Results for crystals of the WC type: elastic constant C44, elastic constant C33, elastic constant C13 and lattice parameter c

The table lists the elastic constant C44, elastic constant C33, elastic constant C13 and lattice parameter c of 8 crystals of the WC type, calculated with r2SCAN in VASP 6.6.1.

| crystal | C44 (GPa) | C33 (GPa) | C13 (GPa) | c (Å) |
|---|---|---|---|---|
| CdAg | 31.2 | 147.37 | 66.59 | 4.716 |
| CdAu | 42.2 | 176.18 | 100.00 | 4.528 |
| CdPd | 48.3 | 224.65 | 106.19 | 4.424 |
| VSe | 108.7 | 345.89 | 83.14 | 3.250 |
| TiN | 120.5 | 715.39 | 67.40 | 2.713 |
| TiSe | 121.3 | 283.46 | 79.30 | 3.384 |
| ZrSe | 121.5 | 250.04 | 91.06 | 3.627 |
| HfSe | 131.2 | 257.59 | 102.92 | 3.601 |

The ranking by lattice parameter c is the exact reverse of the ranking by elastic constant C33 for every crystal in the table. Moving down the group in TiSe 3.384 Å, ZrSe 3.627 Å, HfSe 3.601 Å, the lattice parameter c does not follow a monotonic course. Splitting the table, the 3 crystals that contain cadmium give a mean lattice parameter c of 4.556 Å and the others a mean of 3.315 Å. Of the crystals in the table, CdAg has the largest lattice parameter c, at 4.716 Å, and TiN has the smallest lattice parameter c, at 2.713 Å.